Computed effective hole mass and shear modulus for crystals that contain copper

Below are calculated effective hole mass and shear modulus for 11 crystals that contain copper. The values come from PBE calculations run in GPAW.

```json
[
  {"crystal": "Cs2CuAgO2 (C2/m)", "hole mass (mₑ)": 0.889, "shear modulus (GPa)": 5},
  {"crystal": "CuAuHgI4 (P222)", "hole mass (mₑ)": 0.421, "shear modulus (GPa)": 7},
  {"crystal": "Cu3AgSO (R3m)", "hole mass (mₑ)": 4.376, "shear modulus (GPa)": 9},
  {"crystal": "LiCuAgTeS3I (P1)", "hole mass (mₑ)": 0.667, "shear modulus (GPa)": 10},
  {"crystal": "CuAgBr2 (R3m)", "hole mass (mₑ)": 0.511, "shear modulus (GPa)": 7},
  {"crystal": "Li2CuTeS3I (Cm)", "hole mass (mₑ)": 0.775, "shear modulus (GPa)": 9},
  {"crystal": "LiCuHgI4 (P222)", "hole mass (mₑ)": 0.796, "shear modulus (GPa)": 6},
  {"crystal": "GaCd2CuS4 (I-42m)", "hole mass (mₑ)": 0.364, "shear modulus (GPa)": 24},
  {"crystal": "NbCu3S4 (P-43m)", "hole mass (mₑ)": 0.833, "shear modulus (GPa)": 25},
  {"crystal": "CuCl (zinc blende)", "hole mass (mₑ)": 0.803, "shear modulus (GPa)": 10},
  {"crystal": "Cu2O (Pn-3m)", "hole mass (mₑ)": 0.454, "shear modulus (GPa)": 6}
]
```

Sorting by shear modulus leaves the effective hole mass without a recognizable pattern. The highest shear modulus belongs to NbCu3S4 and the lowest shear modulus to Cs2CuAgO2. Averaged over the 5 crystals that contain sulfur, the shear modulus is 15 GPa, against 7 GPa for the rest. Synthesisability is outside the scope of these calculations, and some entries are hypothetical.